# Crystals of three elements: band gaps

The table lists the band gaps of 10 crystals of three elements, calculated with evGW@r2SCAN in VASP. The calculations used crystal structures that had been relaxed beforehand with PBEsol. The mean atomic mass was not calculated with the method above. It follows from the chemical formula.

| crystal | structure | band gap (eV) | mean atomic mass (u) |
|---|---|---|---|
| Al2HgSe2 | R-3m | 2.248 | 82.50 |
| ScNbO4 | Cmmm | 4.215 | 33.64 |
| NaLiO2 | Cmcm | 6.499 | 15.48 |
| AlAgO2 | I-42d | 2.992 | 41.71 |
| CrSbO3 | R3c | 4.458 | 44.35 |
| KMnSb | P4/nmm | 1.706 | 71.93 |
| Zr2N2O | I4/mmm | 2.986 | 45.29 |
| AgBiS2 | R3m | 2.436 | 95.24 |
| ZnGeAs2 | I-42d | 1.222 | 71.96 |
| Hf2N2O | I4/mmm | 3.465 | 80.20 |

NaLiO2 has the largest band gap in the table, 6.499 eV, and ZnGeAs2 has the smallest, 1.222 eV. The band gap and the mean atomic mass tend to move in opposite directions: a larger band gap usually goes with a lower mean atomic mass. The tendency does not hold for AgBiS2 and ZnGeAs2. Although the band gap of AgBiS2 is larger (2.436 eV against 1.222 eV), its mean atomic mass is higher (95.24 u against 71.96 u). On average, the band gap is 4.103 eV for the 6 crystals that contain oxygen and 1.903 eV for the rest.